# Poisson's ratio and transverse speed of sound of selected crystals of space group Pm-3m that contain silicon

For 8 crystals of space group Pm-3m that contain silicon, the Poisson's ratio and transverse speed of sound given below were computed with VASP 6.6.1 at the r2SCAN level.

| crystal | Poisson's ratio | transverse speed of sound (km/s) |
|---|---|---|
| Mg8Si3Ge | 0.161 | 4.709 |
| Ca3SiO | 0.170 | 4.623 |
| Mg8SiGe3 | 0.162 | 4.184 |
| Sc3AlSi | 0.217 | 4.176 |
| Ca3SiN | 0.224 | 4.144 |
| Si | 0.370 | 3.184 |
| Ni3PtSi8 | 0.367 | 2.810 |
| NiIr3Si8 | 0.391 | 2.362 |

The Poisson's ratio generally runs counter to the transverse speed of sound, being lower in crystals whose transverse speed of sound is higher. A counterexample is given by Ca3SiO and Mg8SiGe3. With a transverse speed of sound of 4.623 km/s, Ca3SiO exceeds Mg8SiGe3 (4.184 km/s) in this respect, but its Poisson's ratio, 0.170, is higher than the 0.162 found for Mg8SiGe3.